# Results for crystals of space group Pmmm, volume per atom, formation energy and density

Below are the volume per atom, formation energy and density for 18 crystals of space group Pmmm, calculated with PBEsol as implemented in SIESTA 5.4.2.

<table>
<tr><th>crystal</th><th>volume per atom (Å³)</th><th>formation energy (eV/atom)</th><th>density (g/cm³)</th></tr>
<tr><td>Zr3NbSi4</td><td>17.1</td><td>-0.5805</td><td>5.8</td></tr>
<tr><td>TaNbW2</td><td>16.5</td><td>-0.0625</td><td>16.1</td></tr>
<tr><td>CaCuSO</td><td>16.0</td><td>-1.2843</td><td>3.9</td></tr>
<tr><td>ZrTi3Si2Ge2</td><td>15.8</td><td>-0.5606</td><td>5.7</td></tr>
<tr><td>Nb2AlCu</td><td>15.5</td><td>-0.1105</td><td>7.4</td></tr>
<tr><td>Ti3NbSi2Ge2</td><td>15.3</td><td>-0.5022</td><td>5.9</td></tr>
<tr><td>Ti3TaSi2Ge2</td><td>15.3</td><td>-0.4634</td><td>7.1</td></tr>
<tr><td>Ti3VSi2Ge2</td><td>14.6</td><td>-0.4722</td><td>5.6</td></tr>
<tr><td>SrZrRuPbO6</td><td>13.0</td><td>-2.3690</td><td>7.4</td></tr>
<tr><td>Zn2NiPt</td><td>12.8</td><td>-0.4055</td><td>12.5</td></tr>
<tr><td>HfNb3O8</td><td>11.9</td><td>-2.8832</td><td>6.8</td></tr>
<tr><td>ZrCo7Si8</td><td>11.4</td><td>-0.4884</td><td>6.6</td></tr>
<tr><td>ScNbH2</td><td>11.3</td><td>-0.4335</td><td>5.1</td></tr>
<tr><td>ScTaH2</td><td>11.2</td><td>-0.4127</td><td>8.5</td></tr>
<tr><td>Hf3SnO8</td><td>10.8</td><td>-3.1045</td><td>10.0</td></tr>
<tr><td>ZrHf3O8</td><td>10.7</td><td>-3.6441</td><td>9.8</td></tr>
<tr><td>HfTi3C2N2</td><td>10.3</td><td>-1.5829</td><td>7.5</td></tr>
<tr><td>Si3GeO8</td><td>8.3</td><td>-2.4727</td><td>4.7</td></tr>
</table>

The density spans from 3.9 g/cm³ for CaCuSO up to 16.1 g/cm³ for TaNbW2. There is no obvious connection between the volume per atom and the density across these crystals. Density is the mean atomic mass divided by the volume per atom. With the mass in u and the volume in Å³, multiplying by 1.6605 gives the density in g/cm³. Going down the group in the series Ti3VSi2Ge2 5.6 g/cm³, Ti3NbSi2Ge2 5.9 g/cm³, Ti3TaSi2Ge2 7.1 g/cm³, the density rises at every step. SrZrRuPbO6 and Zn2NiPt have nearly the same volume per atom (13.0 Å³ and 12.8 Å³), yet their density differs clearly, at 7.4 g/cm³ and 12.5 g/cm³. The 3 crystals that contain tantalum have a mean density of 10.6 g/cm³, against 7.0 g/cm³ for the rest.